**Crystals that contain oxygen: refractive index at 589 nm, median optical transition energy and band gap**

Listed below are 7 crystals that contain oxygen with their refractive index at 589 nm, median optical transition energy and band gap, as calculated with mBJ in VASP. The geometries used here came from an earlier relaxation with r2SCAN.

```
crystal	structure	refractive index at 589 nm	median optical transition energy (eV)	band gap (eV)
TaNbIn2O8	P2	2.05	8.86	4.5
Y2TaNbO8	P2	2.08	9.41	4.3
Mg4ZnCdO6	P-3m1	1.73	12.50	3.7
Ba3PdO4	I4/mmm	2.27	7.41	2.9
SrBi2O6	P-31m	2.04	7.96	2.5
ZrTiPb2O6	P4/mmm	2.54	6.50	2.4
Mg4ZnHgO6	P-3m1	1.98	10.24	2.0
```

The crystals with the higher median optical transition energy generally had the lower refractive index at 589 nm. Not every crystal followed this tendency. Y2TaNbO8, with a median optical transition energy of 9.41 eV, had a higher median optical transition energy than SrBi2O6 (7.96 eV), yet its refractive index at 589 nm of 2.08 was higher than the 2.04 of SrBi2O6. No crystal in the table exceeded ZrTiPb2O6 in refractive index at 589 nm, which came to 2.54, and none fell below Mg4ZnCdO6, at 1.73.